Crystals of space group R3: calculated longitudinal speed of sound, formation energy and elastic constant C12

For each of the 10 crystals of space group R3 below, the longitudinal speed of sound, formation energy and elastic constant C12 were calculated with PET-OMat-S, using UPET 0.3.1.

| crystal | longitudinal speed of sound (km/s) | formation energy (eV/atom) | C12 (GPa) |
|---|---|---|---|
| CrW3Mo2N6 | 7.096 | -0.39 | 209.02 |
| Co7NiSi8 | 7.445 | -0.60 | 144.09 |
| Ru4Si3Ge | 5.903 | -0.51 | 133.40 |
| Si3Ge3N8 | 9.082 | -0.54 | 132.81 |
| Fe3RuSi4 | 7.323 | -0.52 | 127.99 |
| Al4CuPt3 | 4.768 | -0.86 | 125.56 |
| Al3Co4Si | 6.822 | -0.49 | 112.66 |
| ScAlGa3InN6 | 6.926 | -0.73 | 109.54 |
| Mg2ZrSnS6 | 5.422 | -1.09 | 58.64 |
| Mg2NbAlS6 | 5.153 | -1.07 | 44.37 |

The elastic constant C12 and the formation energy tend to go up and down together across the table. Al3Co4Si and Co7NiSi8 run against this trend. The formation energy of Al3Co4Si is higher (-0.49 eV/atom versus -0.60 eV/atom), while its elastic constant C12 is lower (112.66 GPa versus 144.09 GPa). Splitting the table, the 5 crystals that contain silicon give a mean formation energy of -0.53 eV/atom, while the others give -0.83 eV/atom.